For 12 crystals of space group Cc that contain arsenic, the table gives the formation energy, lattice parameter b, band gap and lattice parameter a as r2SCAN calculations in the unnamed code yield them.

```
crystal    formation energy (eV/atom)    b (Å)  band gap (eV)  a (Å)
AgHgAsO3                        -0.69  10.3980            1.9   5.54
AgHgAsS3                        -0.22  11.3399            1.5   6.70
Ga3AsP2                         -0.50  11.7133            1.8   6.76
CuGe2As3                        -0.07  11.8859            0.0   6.84
Ga2InAsP2                       -0.44  12.0464            1.3   6.94
AlGaInAs3                       -0.48  12.3389            1.1   7.12
GaIn2AsP2                       -0.41  12.3578            1.0   7.13
In3AsP2                         -0.38  12.6714            0.7   7.31
AgHgAsTe3                       -0.08  12.6599            1.0   7.55
ZnSnAsP                         -0.27   8.1431            0.8   8.14
CdSnAsP                         -0.19   8.5394            0.3   8.54
CdPbAsP                         -0.03   8.6544            0.0   8.65
```

AgHgAsO3 has the smallest lattice parameter a of the set and CdPbAsP the largest, with 5.54 Å and 8.65 Å. The table shows a tendency for the lattice parameter a to decrease as the band gap increases. One exception involves AgHgAsTe3 and CuGe2As3. Although AgHgAsTe3 has the larger band gap, with 1.0 eV against 0.0 eV, its lattice parameter a of 7.55 Å is larger than that of CuGe2As3, 6.84 Å. The 3 crystals that contain mercury have a mean lattice parameter a of 6.60 Å, the others one of 7.49 Å.